Calculations with SevenNet-0+D3(BJ), performed in SevenNet, provide the formation energy, longitudinal speed of sound, transverse speed of sound and maximum zone-centre phonon frequency without LO shift of the 13 crystals that contain scandium shown below.

| crystal | structure | formation energy (eV/atom) | longitudinal speed of sound (km/s) | transverse speed of sound (km/s) | max. phonon at Γ, no LO shift (cm⁻¹) |
|---|---|---|---|---|---|
| Sc3InO6 | Pc | −3.13 | 7.433 | 3.9 | 621 |
| Sc2SiGeO7 | Cm | −2.95 | 7.549 | 3.9 | 1054 |
| Sc2CdO4 | spinel | −2.94 | 6.564 | 3.2 | 635 |
| Sc2ZnSiO6 | P2_1/c | −2.92 | 7.660 | 3.9 | 731 |
| ScAlIn2O6 | C2/m | −2.43 | 6.893 | 3.7 | 677 |
| ScAlCu2O4 | C2/m | −2.24 | 6.695 | 3.4 | 704 |
| KScSn2O6 | Amm2 | −2.07 | 6.160 | 3.3 | 753 |
| Sc4AlN5 | C2/m | −1.94 | 9.457 | 5.2 | 669 |
| ScGaCu2O4 | C2/m | −1.88 | 6.069 | 2.8 | 696 |
| ScInCu2O4 | C2/m | −1.79 | 5.606 | 2.3 | 674 |
| Y2ScInN4 | R3m | −1.42 | 6.586 | 3.6 | 547 |
| ScAlGaN3 | Cc | −1.30 | 7.903 | 4.0 | 705 |
| Sc3AlIn2N6 | C2/m | −1.20 | 7.476 | 4.0 | 667 |

Values of the longitudinal speed of sound extend from 9.457 km/s in the case of Sc4AlN5 to 5.606 km/s in the case of ScInCu2O4. A higher transverse speed of sound tends to go with a higher longitudinal speed of sound, although the relation is not strict.

Compared with Sc2ZnSiO6, Sc3AlIn2N6 has a higher transverse speed of sound (4.0 km/s versus 3.9 km/s) but a lower longitudinal speed of sound (7.476 km/s versus 7.660 km/s), contrary to the general pattern. For the series ScAlCu2O4 6.695 km/s, ScGaCu2O4 6.069 km/s, ScInCu2O4 5.606 km/s, whose members differ only in one element taken from successive periods of the same group, the longitudinal speed of sound decreases at every step. A mean longitudinal speed of sound of 6.123 km/s is found for the 3 crystals that contain copper, against 7.368 km/s for all others in the table.